The table below lists the band gaps of 12 crystals that contain indium, as calculated with PBE0 in PySCF. The calculations were performed on structures previously relaxed with PBEsol. The column of mean atomic masses was derived from the formulas, not from the calculations.

```
crystal             band gap (eV)  mean atomic mass (u)
In2TlP3 (P3m1)                1.2                 87.82
GaIn2AsP2 (P3m1)              1.3                 72.71
AlIn2SbP2 (Imm2)              1.6                 73.39
Al3InSb2As2 (Amm2)            1.7                 73.64
In4AsP3 (P3m1)                1.7                 78.39
Al2InSb3 (Imm2)               2.1                 89.01
LiInS2 (P3m1)                 2.3                 46.47
GaInP2 (P-4m2)                2.4                 61.62
AlInAsP (Pm)                  2.6                 61.92
YSc2InN4 (C2/m)               2.7                 43.71
Al2InP3 (Imm2)                3.0                 43.62
YScAlInN4 (Cm)                3.1                 41.46
```

On the whole, a larger band gap is accompanied by a lower mean atomic mass, though some exceptions occur. If Al2InSb3 is compared with GaIn2AsP2, the tendency is seen to be reversed. The band gap of Al2InSb3 (2.1 eV) is larger than that of GaIn2AsP2 (1.3 eV), whereas its mean atomic mass (89.01 u) is higher than that of GaIn2AsP2 (72.71 u). Another case of this kind is found when AlInAsP is compared with LiInS2. The larger band gap belongs to AlInAsP (2.6 eV versus 2.3 eV), but a mean atomic mass of 61.92 u is obtained for it, which is higher than the 46.47 u of LiInS2. The band gap ranges from 1.2 eV for In2TlP3 to 3.1 eV for YScAlInN4.